Minimum direct gap and mean nearest-neighbour distance for a set of crystals that contain indium

Below are the minimum direct gap and mean nearest-neighbour distance of 13 crystals that contain indium. They come from vdW-DF-C09 calculations in SIESTA 5.4.2. The mean atomic mass follows directly from the composition. It is not computed.

```json
[
  {"crystal": "InF3 (R-3c)", "minimum direct gap (eV)": 3.77, "mean atomic mass (u)": 43, "mean nearest-neighbour distance (Å)": 2.108},
  {"crystal": "AlGaIn2O6 (P-6m2)", "minimum direct gap (eV)": 1.89, "mean atomic mass (u)": 42, "mean nearest-neighbour distance (Å)": 1.978},
  {"crystal": "InPS4 (I222)", "minimum direct gap (eV)": 1.75, "mean atomic mass (u)": 46, "mean nearest-neighbour distance (Å)": 2.170},
  {"crystal": "InOF (Fddd)", "minimum direct gap (eV)": 1.28, "mean atomic mass (u)": 50, "mean nearest-neighbour distance (Å)": 2.164},
  {"crystal": "ZnIn2O4 (spinel)", "minimum direct gap (eV)": 1.21, "mean atomic mass (u)": 51, "mean nearest-neighbour distance (Å)": 2.077},
  {"crystal": "Lu2GaInO6 (P-3m1)", "minimum direct gap (eV)": 0.99, "mean atomic mass (u)": 63, "mean nearest-neighbour distance (Å)": 2.146},
  {"crystal": "Ga7InAs3P5 (Cm)", "minimum direct gap (eV)": 0.88, "mean atomic mass (u)": 61, "mean nearest-neighbour distance (Å)": 2.406},
  {"crystal": "InBSbP (R3m)", "minimum direct gap (eV)": 0.69, "mean atomic mass (u)": 70, "mean nearest-neighbour distance (Å)": 2.213},
  {"crystal": "InP (wurtzite)", "minimum direct gap (eV)": 0.56, "mean atomic mass (u)": 73, "mean nearest-neighbour distance (Å)": 2.565},
  {"crystal": "In2O3 (P3_121)", "minimum direct gap (eV)": 0.33, "mean atomic mass (u)": 56, "mean nearest-neighbour distance (Å)": 2.160},
  {"crystal": "In4Se3S (P3m1)", "minimum direct gap (eV)": 0.31, "mean atomic mass (u)": 91, "mean nearest-neighbour distance (Å)": 2.643},
  {"crystal": "AlGaIn2S6 (P-6m2)", "minimum direct gap (eV)": 0.21, "mean atomic mass (u)": 52, "mean nearest-neighbour distance (Å)": 2.447},
  {"crystal": "GaInAsP (Pmm2)", "minimum direct gap (eV)": 0.20, "mean atomic mass (u)": 73, "mean nearest-neighbour distance (Å)": 2.474}
]
```

A trend links the two properties. When the mean nearest-neighbour distance is larger, the mean atomic mass is usually higher as well. Compare InPS4 with Lu2GaInO6. The mean nearest-neighbour distance of InPS4 is larger, at 2.170 Å against 2.146 Å. But its mean atomic mass is lower, at 46 u against 63 u. AlGaIn2S6 and InBSbP also break the trend. AlGaIn2S6 has the larger mean nearest-neighbour distance (2.447 Å vs. 2.213 Å), yet its mean atomic mass is lower than that of InBSbP (52 u vs. 70 u). For mean nearest-neighbour distance, In4Se3S stands at the top with 2.643 Å. AlGaIn2O6 stands at the bottom with 1.978 Å.